## The density of states near the Fermi level, formation energy and mean nearest-neighbour distance of crystals of space group Imm2 that contain nitrogen from calculation

Below are the density of states near the Fermi level, formation energy and mean nearest-neighbour distance of 14 crystals of space group Imm2 that contain nitrogen, obtained from PBEsol calculations in VASP 6.6.1. The mean atomic mass is not a calculated result but follows directly from the chemical formula.

```
crystal    DOS within 0.2 eV of the Fermi level (states/eV per atom)  mean atomic mass (u)  formation energy (eV/atom)  mean nearest-neighbour distance (Å)
B3AsN2                                                          0.02                    23                     -0.3455                                 1.66
AlB2P2N                                                         0.13                    21                     -0.3866                                 1.87
Al3AsN2                                                         0.14                    31                     -0.9186                                 1.99
HfTiCrN3                                                        0.35                    53                     -1.4827                                 2.09
TiW3N2                                                          0.36                   105                     -0.6239                                 2.09
Al3As2N                                                         0.04                    41                     -0.5949                                 2.10
WMo3N2                                                          0.54                    83                     -0.3951                                 2.10
HfTaCrN3                                                        0.41                    76                     -1.2120                                 2.12
Ta2Nb2VN5                                                       0.43                    67                     -1.1663                                 2.12
HfTiWN3                                                         0.38                    75                     -1.3464                                 2.13
HfTiMoN3                                                        0.40                    61                     -1.4428                                 2.13
HfMo4CN4                                                        0.51                    63                     -0.6067                                 2.13
HfTiTaN3                                                        0.36                    75                     -1.6863                                 2.16
Zr2HfCN2                                                        0.28                    67                     -1.6821                                 2.27
```

WMo3N2 has the highest density of states near the Fermi level in the table, at 0.54 states/eV per atom, and B3AsN2 the lowest, at 0.02 states/eV per atom. Crystals with a higher mean atomic mass tend to have a higher density of states near the Fermi level as well. One departure from this trend concerns TiW3N2 and HfMo4CN4. Although the mean atomic mass of TiW3N2 is higher (105 u versus 63 u), its density of states near the Fermi level is lower (0.36 states/eV per atom versus 0.51 states/eV per atom). Along the series HfTiCrN3 0.35 states/eV per atom, HfTiMoN3 0.40 states/eV per atom, HfTiWN3 0.38 states/eV per atom, only one element changes, moving down a group, but the density of states near the Fermi level does not change in one direction. The 3 crystals that contain arsenic have a mean density of states near the Fermi level of 0.07 states/eV per atom, the others one of 0.38 states/eV per atom.